Listed below are the density of states near the Fermi level and maximum atomic spin moment of 7 point defects in crystals that contain cobalt, as calculated with PBEsol using VASP 6.6.1.

| crystal | crystal structure | defect | DOS within 0.4 eV of the Fermi level (states/eV per atom) | max. spin moment of an atom (μB) |
|---|---|---|---|---|
| TaCo2 | cubic Laves | Sc-doped, cell of 24 atoms | 1.4 | 0.4 |
| FeCo3S8 | R-3 | Se-doped, cell of 24 atoms | 0.5 | 0.6 |
| Sr2CoCu2S2O2 | I4/mmm | Zn-doped, cell of 36 atoms | 0.3 | 1.7 |
| BaYCo2O5 | P4/mmm | Ba vacancy, cell of 35 atoms | 0.7 | 1.0 |
| Fe2CoNi | P4/mmm | 12.5% Au | 1.0 | 2.6 |
| CoRuSi | P-62m | Sb-doped, cell of 27 atoms | 1.1 | 1.3 |
| Fe2Co3Cu3 | P4mm | 16.7% Zn | 0.8 | 2.6 |

Within this set, the densities of states near the Fermi level and maximum atomic spin moments show no evident correlation. Of the crystals listed, Sc-doped TaCo2 has the highest density of states near the Fermi level (1.4 states/eV per atom) and Zn-doped Sr2CoCu2S2O2 the lowest density of states near the Fermi level (0.3 states/eV per atom).